Here are 10 crystals that contain tellurium. The columns show density, mean nearest-neighbour distance and formation energy. These are calculated values. The method is PBEsol, and the program is VASP. Keep one limit in mind. The calculations do not show which crystals can be made. Some exist only in theory.

```
crystal      structure  density (g/cm³)  mean nearest-neighbour distance (Å)  formation energy (eV/atom)
ZnBeTeSe          Ima2             5.25                                 2.36                     -0.4997
Zn3HgTeSe3          Cm             6.25                                 2.50                     -0.4589
BaSnTeO2        P4/mmm             6.28                                 2.52                     -1.1493
Ge6TeS5             Cm             4.82                                 2.55                     -0.2198
Hg3Te2S          I-4m2             7.83                                 2.70                     -0.1270
Mg2Mn3AlTe8       R-3m             5.42                                 2.74                     -0.3027
CdSn2TeSe2        Imm2             6.60                                 2.89                     -0.3747
Ge3SnTe4         Pm-3m             6.49                                 3.00                     -0.1130
Pb6Te4SeS         Cmmm             8.22                                 3.07                     -0.3939
ZnPb3Te4          R-3m             8.16                                 3.09                     -0.2903
```

Pb6Te4SeS has the highest density in the table, at 8.22 g/cm³. Ge6TeS5 has the lowest, at 4.82 g/cm³. The density and the mean nearest-neighbour distance tend to rise together. A higher density usually comes with a larger mean nearest-neighbour distance. Some crystals may not follow. Zn3HgTeSe3 and Ge6TeS5 break this trend. Zn3HgTeSe3 has the higher density of the two, 6.25 g/cm³ against 4.82 g/cm³. Yet its mean nearest-neighbour distance is smaller: 2.50 Å against 2.55 Å.